For 11 films with (100) faces, we calculated the surface energy and mean nearest-neighbour distance with MACE-MPA-0 in MACE, and the results are gathered in the table below.

| crystal | crystal structure | film | surface energy (J/m²) | mean nearest-neighbour distance (Å) |
|---|---|---|---|---|
| TeO2(100) | P4_12_12 | 9.7 Å | 0.37 | 1.8899 |
| Ta2O5(100) | Cmmm | 9.7 Å | 0.69 | 1.9352 |
| HfO2(100) | P4_2/mnm | 7.3 Å | 1.13 | 2.0171 |
| ScAlN2(100) | C2/m | 19.7 Å | 1.07 | 2.0886 |
| Ca2SnO4(100) | Pbam | 8.6 Å | 1.56 | 2.1508 |
| NiGe(100) | Pnma | 10.8 Å | 1.56 | 2.3782 |
| WSi2(100) | I4/mmm | 9.7 Å | 2.79 | 2.5578 |
| Ga5Sb4As(100) | I-4 | 14.3 Å | 0.61 | 2.6204 |
| CuAuSn2(100) | Pnnm | 10.5 Å | 0.74 | 2.6881 |
| Pb2SeS(100) | Pmn2_1 | 6.4 Å | 0.38 | 2.7599 |
| La4InTe3(100) | I4/mmm | 6.4 Å | 0.44 | 3.2162 |

We find no clear connection between the surface energy and the mean nearest-neighbour distance in these crystals. For the mean nearest-neighbour distance, the two extremes are La4InTe3(100), at 3.2162 Å, and TeO2(100), at 1.8899 Å.